Below are the elastic constant C33 and mean nearest-neighbour distance of 11 crystals of space group R3m. All values were calculated with PET-OMat-S using UPET 0.3.1.

| crystal | C33 (GPa) | mean nearest-neighbour distance (Å) |
|---|---|---|
| NaBiPI | 43 | 2.9565 |
| Sn4Te3S5 | 56 | 2.7028 |
| CrNiTe2 | 68 | 2.5328 |
| HfSeS | 87 | 2.5971 |
| Al2Ga2InSb5 | 89 | 2.7087 |
| NiCu4AgSn2 | 162 | 2.6089 |
| TiCoPd3Si10 | 201 | 2.4357 |
| Zr2Co2BiSb | 204 | 2.6342 |
| Co3Cu3Sn2 | 206 | 2.5755 |
| TiTa2Nb2N5 | 336 | 2.1797 |
| YSc2Al2N5 | 432 | 2.1885 |

The mean nearest-neighbour distance ranges from 2.1797 Å for TiTa2Nb2N5 up to 2.9565 Å for NaBiPI. As a rough rule here, the higher the elastic constant C33, the smaller the mean nearest-neighbour distance.

Zr2Co2BiSb and CrNiTe2 go against this. The elastic constant C33 of Zr2Co2BiSb is higher (204 GPa versus 68 GPa), but its mean nearest-neighbour distance, 2.6342 Å, is larger than the 2.5328 Å of CrNiTe2. Likewise, Co3Cu3Sn2 has a higher elastic constant C33 than TiCoPd3Si10 (206 GPa and 201 GPa), while its mean nearest-neighbour distance is larger, with 2.5755 Å for Co3Cu3Sn2 and 2.4357 Å for TiCoPd3Si10.